Let us work through a set of 9 crystals that contain hafnium. Their mean nearest-neighbour distance and formation energy were calculated with SIESTA at the LDA level and are listed below.

| crystal | structure | mean nearest-neighbour distance (Å) | formation energy (eV/atom) |
|---|---|---|---|
| HfO2 | P4_2/nmc | 2.054 | −4.00 |
| Hf4AlN3 | P6_3/mmc | 2.298 | −1.94 |
| Hf2TiRuN4 | Pmmm | 2.157 | −1.79 |
| Zr2HfSe6 | P-31m | 2.653 | −1.41 |
| ZrHfTe2SeS | Pm | 2.661 | −1.25 |
| HfTiCuP3 | Pmm2 | 2.492 | −0.81 |
| HfAlCoCu | Pmm2 | 2.430 | −0.20 |
| HfNbW2Mo2 | Imm2 | 2.764 | −0.03 |
| HfTa | R-3m | 2.994 | 0.23 |

Comparing the columns, crystals with a higher formation energy mostly have a larger mean nearest-neighbour distance as well. An exception appears with HfAlCoCu and Zr2HfSe6. Although HfAlCoCu has the higher formation energy (−0.20 eV/atom against −1.41 eV/atom), its mean nearest-neighbour distance of 2.430 Å is smaller than the 2.653 Å of Zr2HfSe6. Reading down the formation energy column, HfTa has the highest value at 0.23 eV/atom, and HfO2 has the lowest at −4.00 eV/atom.